For 19 sheets that contain tellurium, layer spacing, mean nearest-neighbour distance and energy above the bulk were calculated with rVV10 using the unnamed code. The results are given below.

```
crystal         form  layer spacing (Å)  mean nearest-neighbour distance (Å)  energy above the bulk (J/m²)
CrTe2       3 layers               6.26                                 2.72                          0.62
ZrHfTeS3    3 layers               6.29                                 2.63                          0.37
TiTeS       4 layers               6.32                                 2.56                          0.43
TaTeS       2 layers               6.62                                 2.61                          0.48
MoTeS       3 layers               6.87                                 2.54                          0.46
Hf3TiTe8    3 layers               6.93                                 2.87                          0.40
Zr3TiTe8    3 layers               6.96                                 2.88                          0.40
Mo2Te3S     3 layers               7.04                                 2.60                          0.47
WMoTe4      4 layers               7.12                                 2.77                          0.47
ThTe2I2     3 layers               7.20                                 3.03                          0.31
Ga2TeSe     4 layers               8.16                                 2.55                          0.36
CdPbTe2     2 layers               8.57                                 2.93                          1.05
ScSbTe2Se   3 layers              10.03                                 2.89                          0.49
MgSiTe3     3 layers              10.31                                 2.82                          0.39
ScBiSb2Te6  3 layers              10.37                                 3.00                          0.46
Bi3SbTe6    3 layers              10.39                                 3.12                          0.42
ThTe3       2 layers              10.44                                 3.03                          0.36
Bi2Te3      3 layers              10.67                                 3.15                          0.41
MgTiSnTe4   2 layers              14.21                                 2.88                          0.46
```

On the whole, mean nearest-neighbour distance follows layer spacing. Entries with a larger layer spacing mostly show a larger mean nearest-neighbour distance. Ga2TeSe and CrTe2 deviate from this tendency. Ga2TeSe has the larger layer spacing of the two (8.16 Å against 6.26 Å), yet its mean nearest-neighbour distance is smaller than that of CrTe2 (2.55 Å against 2.72 Å).

Of all entries, MgTiSnTe4 has the largest layer spacing, 14.21 Å, and CrTe2 the smallest, 6.26 Å. Splitting the table into the 5 crystals that contain sulfur and the remainder gives mean layer spacings of 6.63 Å and 9.12 Å, respectively.